For 8 point defects in crystals that contain iron I calculated the density of states near the Fermi level, distance to the site's neighbours and change in volume per atom with PBE, using CP2K. The results are in the table below.

```json
[
  {"crystal": "HfCrFe2", "crystal structure": "P4/mmm", "defect": "12.5% Zr", "DOS within 0.4 eV of the Fermi level (states/eV per atom)": 1.25, "mean distance to neighbours (Å)": 2.8191, "change in volume (%)": 0.2},
  {"crystal": "LiFeP", "crystal structure": "P4/nmm", "defect": "25% Cd", "DOS within 0.4 eV of the Fermi level (states/eV per atom)": 0.41, "mean distance to neighbours (Å)": 2.8130, "change in volume (%)": 3.5},
  {"crystal": "Li4Fe4As3P", "crystal structure": "Amm2", "defect": "12.5% Au", "DOS within 0.4 eV of the Fermi level (states/eV per atom)": 0.62, "mean distance to neighbours (Å)": 2.8191, "change in volume (%)": 0.7},
  {"crystal": "NaFeAs", "crystal structure": "P4/nmm", "defect": "Co-doped, cell of 24 atoms", "DOS within 0.4 eV of the Fermi level (states/eV per atom)": 0.58, "mean distance to neighbours (Å)": 2.3652, "change in volume (%)": -0.1},
  {"crystal": "Li2Fe2AsP", "crystal structure": "P4mm", "defect": "25% Mg", "DOS within 0.4 eV of the Fermi level (states/eV per atom)": 0.51, "mean distance to neighbours (Å)": 2.7866, "change in volume (%)": 1.1},
  {"crystal": "Fe", "crystal structure": "bcc", "defect": "12.5% Hf", "DOS within 0.4 eV of the Fermi level (states/eV per atom)": 0.83, "mean distance to neighbours (Å)": 2.5429, "change in volume (%)": 9.9},
  {"crystal": "HfFe2", "crystal structure": "cubic Laves", "defect": "25% Zr", "DOS within 0.4 eV of the Fermi level (states/eV per atom)": 0.71, "mean distance to neighbours (Å)": 2.9409, "change in volume (%)": 0.5},
  {"crystal": "CaFe2As2", "crystal structure": "I4/mmm", "defect": "25% Ru", "DOS within 0.4 eV of the Fermi level (states/eV per atom)": 0.63, "mean distance to neighbours (Å)": 2.4103, "change in volume (%)": 3.0}
]
```

Between change in volume per atom and distance to the site's neighbours there is no clear pattern in this table. Change in volume per atom ranges from -0.1 % for Co-doped NaFeAs up to 9.9 % for Fe with 12.5% Hf.